Screening of crystals that contain aluminium: formation energy and density

The table below lists the formation energy and density of 17 crystals that contain aluminium, calculated with PBE in VASP 6.6.1. The column for mean atomic mass is derived from the chemical formulae rather than from the calculations.

| crystal | structure | formation energy (eV/atom) | density (g/cm³) | mean atomic mass (u) |
|---|---|---|---|---|
| TiTa8AlC6 | P-6m2 | −0.572 | 12.63 | 100 |
| NbAlPb2O6 | Pmm2 | −2.152 | 8.28 | 63 |
| Al3GaAu2 | Pmmm | −0.120 | 7.78 | 91 |
| AlAuSb4O12 | P2/m | −1.286 | 6.71 | 50 |
| AlGa2BiN4 | Pm | −0.206 | 6.68 | 54 |
| Al2FeCo | Heusler | −0.476 | 6.00 | 42 |
| AlCo | WC type | −0.339 | 5.80 | 43 |
| AlGa3As4N8 | P-4 | 0.151 | 5.22 | 40 |
| AlGa2N3 | Cmc2_1 | −0.780 | 5.07 | 35 |
| AlGa2N3 | Imm2 | −0.770 | 5.07 | 35 |
| SrNbAl2O6 | P-3m1 | −2.615 | 4.56 | 33 |
| GaAlAs2 | Pmn2_1 | −0.416 | 4.33 | 62 |
| Al2Ga2InAs2P3 | Cm | −0.411 | 3.99 | 55 |
| Al3GaB2N6 | P31m | −0.976 | 3.90 | 21 |
| CaAl4O7 | C2/c | −3.069 | 2.81 | 22 |
| Mg10Al3In | Cm | −0.011 | 2.37 | 31 |
| Li3Al | I4/mmm | −0.087 | 1.18 | 12 |

In the majority of cases, the crystals of higher mean atomic mass are also those of higher density. An exception is GaAlAs2. Its mean atomic mass (62 u) is higher than that of Al2FeCo (42 u), yet its density, 4.33 g/cm³, is lower than the 6.00 g/cm³ of Al2FeCo. Since the volume per atom of GaAlAs2, 23.660 Å³, exceeds that of Al2FeCo, 11.676 Å³, the density of GaAlAs2 is lower despite its heavier atoms. These calculations do not indicate whether each crystal can be produced. Some of the crystals considered exist only on paper.